**Computed bulk modulus and maximum zone-centre phonon frequency without LO shift of crystals of three elements**

The table below lists bulk modulus and maximum zone-centre phonon frequency without LO shift for 17 crystals of three elements. All values were calculated with PBEsol in VASP.

```
crystal   structure  bulk modulus (GPa)  max. phonon at Γ, no LO shift (cm⁻¹)
NaLi2Pb     Heusler               23.81                                277.37
In2Se2S          Cm               24.26                                287.02
Ca2PCl         P3m1               39.13                                270.32
CuAgS          Cmcm               52.34                                312.66
Li2CdIr       F-43m               84.36                                378.34
LiHfPd2     Heusler              132.51                                381.86
LuNi2Ge2     I4/mmm              135.31                                274.13
YScN2          P3m1              141.36                                546.77
Ti2CuAu        P4mm              154.75                                303.87
BiAsO4         Cmmm              161.34                                683.51
ZnSnO3          R32              170.57                                642.20
HfGaPd2     Heusler              174.94                                151.57
Al3GaO6         R-3              187.49                                705.13
Lu2InN3      I4/mmm              188.17                                562.48
Si3SnC4        P3m1              192.49                                891.66
ScNbO4         Cmmm              198.79                                794.85
ZrMoC2        P-6m2              293.38                                721.33
```

The trend is positive. Crystals whose maximum zone-centre phonon frequency without LO shift is higher usually show a higher bulk modulus. The trend fails for Li2CdIr and HfGaPd2. Of the two, Li2CdIr has the higher maximum zone-centre phonon frequency without LO shift, at 378.34 cm⁻¹ against 151.57 cm⁻¹. Yet its bulk modulus of 84.36 GPa is lower than the 174.94 GPa of HfGaPd2. Mean maximum zone-centre phonon frequency without LO shift: 706.42 cm⁻¹ for the 4 crystals that contain oxygen, 412.26 cm⁻¹ for the rest.